# Data for point defects in crystals that contain tungsten: outward shift of the neighbours, maximum shift of a host atom and maximum gap near the Fermi level

This table holds calculated outward shift of the neighbours, maximum shift of a host atom and maximum gap near the Fermi level for 12 point defects in crystals that contain tungsten. I ran the calculations in VASP 6.6.1 at the PBEsol level.

| crystal | crystal structure | defect | mean outward shift of neighbours (Å) | max. shift of a host atom (Å) | max. gap near the Fermi level (eV) |
|---|---|---|---|---|---|
| WMoO6 | P4mm | W-on-Mo antisite, cell of 32 atoms | 0.011 | 0.0 | 0.240 |
| W2SeS3 | – | Se-on-S antisite (site 3 of 3), sheet, cell of 36 atoms | 0.005 | 0.0 | 1.829 |
| WSeS | – | S-on-Se antisite, sheet, cell of 36 atoms | -0.006 | 0.0 | 1.799 |
| Ba2ZnWO6 | Fm-3m | W-on-Zn antisite, cell of 40 atoms | -0.069 | 0.1 | 1.843 |
| MgZnW2O8 | P2 | Mg-on-W antisite (site 1 of 2), cell of 24 atoms | 0.121 | 0.2 | 3.165 |
| CaWO4 | I4_1/a | O vacancy, cell of 23 atoms | -0.004 | 0.2 | 2.441 |
| WO3 | P4/mmm | O vacancy (site 2 of 2), −1% biaxial strain in the (001) plane, cell of 31 atoms | 0.135 | 0.2 | 0.583 |
| Rb2WO4 | C2/m | O vacancy (site 2 of 3), cell of 27 atoms | 0.288 | 0.3 | 2.335 |
| Ba2CaWO6 | I4/m | Ba vacancy, cell of 29 atoms | 0.087 | 0.3 | 2.851 |
| HfWO5 | C2/m | O vacancy (next to 2 Hf and 1 W), cell of 27 atoms | 0.041 | 0.3 | 1.454 |
| W3MoO12 | P4 | O vacancy (site 4 of 6), cell of 31 atoms | 0.510 | 0.5 | 0.821 |
| ZnCdW2O8 | P2 | O vacancy (site 4 of 4), cell of 23 atoms | 0.186 | 0.9 | 1.673 |

In this table the largest maximum gap near the Fermi level belongs to the Mg-on-W antisite in MgZnW2O8, with 3.165 eV, and the smallest maximum gap near the Fermi level to the W-on-Mo antisite in WMoO6, with 0.240 eV. There is no clear tendency linking the outward shift of the neighbours with the maximum gap near the Fermi level among these crystals.